## Maximum atomic spin moments across a set of crystals of space group I4/mmm that contain platinum

For 6 crystals of space group I4/mmm that contain platinum, the table gives maximum atomic spin moments as calculated with WC in FLEUR MaX-R8.1. All structures come from an earlier relaxation with PBEsol, a different method. The mean atomic mass is not a result of the calculations but follows directly from the formula.

```
crystal	mean atomic mass (u)	max. spin moment of an atom (μB)
MnCo2Ni4Pt	75.3	3.15
NiPt2	149.6	0.78
Mn2CoNi12Pt	66.8	3.13
MnCo4Ni2Pt	75.4	2.95
Fe2CoPt	91.4	2.64
VPt3	159.0	0.46
```

- At the top of the range, MnCo2Ni4Pt reaches a maximum atomic spin moment of 3.15 μB. At the bottom stands VPt3 with 0.46 μB.
- As a rule, a larger maximum atomic spin moment goes with a lower mean atomic mass in this table.
- Against the trend, the mean atomic mass of MnCo2Ni4Pt (75.3 u) is higher than that of Mn2CoNi12Pt (66.8 u), even though the maximum atomic spin moment of MnCo2Ni4Pt is larger, 3.15 μB against 3.13 μB.